# Computed maximum zone-centre phonon frequency without LO shift, minimum optical phonon frequency and mean nearest-neighbour distance of crystals that contain hydrogen

For 11 crystals that contain hydrogen I calculated the maximum zone-centre phonon frequency without LO shift, minimum optical phonon frequency and mean nearest-neighbour distance with PBEsol, running the calculations in VASP. The results are in the table that follows.

```
crystal          structure  max. phonon at Γ, no LO shift (cm⁻¹)  min. optical phonon at Γ (cm⁻¹)  mean nearest-neighbour distance (Å)
SrAuH3    cubic perovskite                                   964                               84                                2.117
Na2HCl                R-3m                                   656                              128                                2.588
TiCrH                 Amm2                                  1798                              178                                1.824
CaHCl             P6_3/mmc                                  1091                              119                                2.444
BaH2              P6_3/mmc                                   959                               80                                2.673
Sr2HN                 R-3m                                   698                              108                                2.627
CaScSiH              P-6m2                                  1114                              115                                2.358
YbH2                  Pnma                                  1233                               72                                2.233
NaMgHCl2              P2/m                                  1662                               50                                2.353
ScH2F               P4/mmm                                  1485                             -355                                1.952
NaCuH2S2                C2                                  2379                               76                                1.733
```

The mean nearest-neighbour distance ranges from 1.733 Å for NaCuH2S2 to 2.673 Å for BaH2. Crystals with a larger mean nearest-neighbour distance mostly have a lower maximum zone-centre phonon frequency without LO shift. Compare BaH2 with Na2HCl. Although BaH2 has the larger mean nearest-neighbour distance, 2.673 Å against 2.588 Å, its maximum zone-centre phonon frequency without LO shift of 959 cm⁻¹ is higher than that of Na2HCl, 656 cm⁻¹.

I follow the usual convention here and write imaginary phonon frequencies as negative numbers. Any negative value in the table therefore marks a structure that is not stable in this form.